The table below gives the maximum zone-centre phonon frequency without LO shift, minimum optical phonon frequency and bulk modulus of 13 crystals of space group Pc, all calculated with PBEsol in VASP 6.6.1.

| crystal | max. phonon at Γ, no LO shift (cm⁻¹) | min. optical phonon at Γ (cm⁻¹) | bulk modulus (GPa) |
|---|---|---|---|
| Pt2GeCO2 | 1120.76 | 76 | 106.57 |
| SnSiO4 | 1036.90 | 72 | 13.28 |
| Mg2SiGeN4 | 875.60 | 169 | 168.10 |
| HfWN2O2 | 841.69 | 119 | 238.48 |
| LuTaO4 | 813.95 | 94 | 160.98 |
| ScTaO4 | 791.89 | 131 | 181.40 |
| ZrGeO4 | 767.02 | 108 | 206.26 |
| Zn2GeSnN4 | 710.33 | 108 | 160.71 |
| Ru2SnSeS2 | 454.41 | 100 | 138.01 |
| TaNbP2 | 413.77 | 136 | 209.85 |
| HfSnS4 | 358.21 | 68 | 87.43 |
| TaNbSb2 | 254.55 | 71 | 143.10 |
| Ag4TeSe | 162.86 | 33 | 72.14 |

On the whole, the minimum optical phonon frequency is higher where the bulk modulus is higher. Compare HfWN2O2 with Mg2SiGeN4: bulk modulus 238.48 GPa against 168.10 GPa, minimum optical phonon frequency 119 cm⁻¹ against 169 cm⁻¹. The bulk modulus of HfWN2O2 is higher, and still its minimum optical phonon frequency is lower. HfSnS4 and SnSiO4 do not fit the tendency either. With 87.43 GPa, the bulk modulus of HfSnS4 is higher than the 13.28 GPa of SnSiO4, but the minimum optical phonon frequency of HfSnS4 is lower, at 68 cm⁻¹ against 72 cm⁻¹. The calculations do not establish that all of these crystals can be made. A few of them exist only on paper.